Table of density and electron–phonon coupling constant for crystals of space group Cmcm

The density and electron–phonon coupling constant given here for 17 crystals of space group Cmcm come from r2SCAN calculations in the unnamed plane-wave code.

```
crystal  density (g/cm³)  electron–phonon coupling λ
MoB                8.606                        0.58
TiV2C              5.865                        0.53
Rh2W              15.111                        0.45
ZrV2C              6.639                        0.43
Ir2W              21.496                        0.38
Pt2W              20.890                        0.37
HfGe              11.510                        0.33
AlAg2              8.172                        0.33
TiB                4.604                        0.30
W3Mo              16.970                        0.29
AlCu2              6.926                        0.27
TaB               14.180                        0.25
V3Ru               8.011                        0.25
NbV2C              7.250                        0.24
TiSi2              4.066                        0.21
Ni2W              13.792                        0.19
NiCu2              9.301                        0.07
```

The electron–phonon coupling constant is largest for MoB and smallest for NiCu2, at 0.58 and 0.07. Knowing the electron–phonon coupling constant says little here about the density.